The density of states near the Fermi level and change in volume per atom of point defects in crystals that contain carbon

For 9 point defects in crystals that contain carbon, we calculated the density of states near the Fermi level and change in volume per atom with r2SCAN, using VASP. The results are collected in the table below.

```
crystal    crystal structure                      defect  DOS within 0.4 eV of the Fermi level (states/eV per atom)  change in volume (%)
Cr2AlC              P6_3/mmc                       25% V                                                       0.72                 2.049
Ti2C                   Fd-3m                     6.25% S                                                       0.56                 1.579
Nb3Mo3C5N               P31m                    11.1% Bi                                                       0.43                 1.957
Nb4Al2CN               P-3m1                    6.25% Sb                                                       0.39                 1.769
ZrNb2CN2                Immm  Ti-doped, cell of 30 atoms                                                       0.37                -1.472
Ta2Mo2CN3               P3m1                       25% W                                                       0.31                -0.011
ZrHfC2                P4/mmm                     6.25% O                                                       0.15                -0.418
Si3C                    P3m1                       25% P                                                       0.15                 9.012
Zr2Hf2C3N               R-3m  Bi-doped, cell of 32 atoms                                                       0.12                 2.453
```

The change in volume per atom and the density of states near the Fermi level do not appear to be related in any systematic way here.